Calculations were carried out with UPET at the PET-MAD-S 1.6 level for 14 point defects in crystals that contain carbon. The distance to the site's neighbours and change in volume per atom obtained are listed below.

```
crystal     crystal structure                      defect  mean distance to neighbours (Å)  change in volume (%)
W2Si3C5                  P3m1                     6.67% N                           2.0089                −0.655
Ti5Al2C3                 R-3m                     16.7% N                           2.1201                −1.058
SnGeSiC                   R3m  In-doped, cell of 28 atoms                           2.1955                 2.315
Ta2NbC3                  Immm   W-doped, cell of 30 atoms                           2.2099                −0.572
NbC                 rock salt  Mo-doped, cell of 32 atoms                           2.2212                −0.634
SiSnC                    P3m1  In-doped, cell of 24 atoms                           2.2682                 0.514
Ta3Mo2C5                 C2/m  Zr-doped, cell of 30 atoms                           2.2821                 0.834
ZrTa5C6                 P-3m1                    6.67% Sc                           2.2869                 0.463
Hf3Ta2NbC6               Pmm2                     8.33% N                           2.2979                −0.208
Ti3CN2                   C2/m   F-doped, cell of 36 atoms                           2.3129                 0.936
HfWCN                    P3m1   F-doped, cell of 36 atoms                           2.3453                 0.508
NbSiC2                   P3m1  As-doped, cell of 36 atoms                           2.4240                 2.694
Hf2Ta3C5                 R-3m   P-doped, cell of 30 atoms                           2.4664                 2.678
Ti3NbC4                  R-3m                       25% P                           2.5696                11.450
```

A tendency is observed for the distance to the site's neighbours to be larger where the change in volume per atom is larger. A departure from this tendency is seen for In-doped SnGeSiC and Hf3Ta2NbC6 with 8.33% N. Although the change in volume per atom of In-doped SnGeSiC (2.315 %) is larger than that of Hf3Ta2NbC6 with 8.33% N (−0.208 %), its distance to the site's neighbours is smaller, at 2.1955 Å against 2.2979 Å. Of all entries, Ti3NbC4 with 25% P has the largest distance to the site's neighbours and W2Si3C5 with 6.67% N the smallest, with 2.5696 Å and 2.0089 Å respectively.